**Results: electron affinity, band gap and ionisation energy of films that contain silicon**

All 9 films that contain silicon in the table were calculated in VASP with MS2, and the electron affinity, band gap and ionisation energy given are the resulting values. For the structures, we used geometries relaxed with PBEsol.

| crystal | crystal structure | film | electron affinity (eV) | band gap (eV) | ionisation energy (eV) |
|---|---|---|---|---|---|
| SnSiO4(010) | Cmmm | 12.9 Å | 5.662 | 1.78 | 7.442 |
| SiGeO4(010) | Cmmm | 15.3 Å | 5.305 | 2.58 | 7.889 |
| Si3GeC2(010) | Cc | 10.1 Å | 4.755 | 0.21 | 4.964 |
| SiO2(0001) | P3_221 | 9.1 Å | 4.473 | 4.08 | 8.549 |
| SiS2(110) | I-42d | 11.4 Å | 4.178 | 2.78 | 6.962 |
| Si3N4(0001) | P6_3/m | 7.3 Å | 3.697 | 2.19 | 5.882 |
| TiSiC2(11-20) | R3m | 9.5 Å | 3.336 | 0.94 | 4.277 |
| Sr2Ca2SiGe(100) | Pmn2_1 | 9.8 Å | 2.521 | 0.37 | 2.889 |
| SiC(10-10) | P6_3mc | 8.0 Å, H-capped | 2.203 | 3.12 | 5.321 |

Broadly speaking, crystals whose band gap is larger mostly have a higher ionisation energy too. This does not hold for SiC(10-10) and SnSiO4(010). The band gap of SiC(10-10) is larger (3.12 eV against 1.78 eV), but its ionisation energy of 5.321 eV is lower than the 7.442 eV of SnSiO4(010).